Table of mean nearest-neighbour distance and surface energy for films that contain silicon

In the following table, 7 films that contain silicon are compared by their mean nearest-neighbour distance and surface energy, as calculated with PET-MAD-S 1.6 in UPET.

```
crystal          crystal structure    film  mean nearest-neighbour distance (Å)  surface energy (J/m²)
YAlSi(110)                    Cmcm  14.8 Å                               2.7098                    1.5
SrPtSi(001)                  P2_13   9.8 Å                               2.5677                    1.2
CdCu2SiTe4(100)              I-42m  15.2 Å                               2.5474                    0.6
Sc2Pt3Si2(010)                Pbam   4.4 Å                               2.5457                    1.8
ZrCuSiP(100)                P4/nmm   3.6 Å                               2.3545                    1.5
Co2NiSi6(100)                 Immm   3.8 Å                               2.2657                    1.7
TiSi3C4(11-20)                P3m1   6.3 Å                               1.8309                    2.4
```

As a rule, though with some exceptions, the surface energy is lower for crystals whose mean nearest-neighbour distance is larger. Compared with CdCu2SiTe4(100), YAlSi(110) has a larger mean nearest-neighbour distance (2.7098 Å versus 2.5474 Å) but a higher surface energy (1.5 J/m² versus 0.6 J/m²), contrary to the general pattern.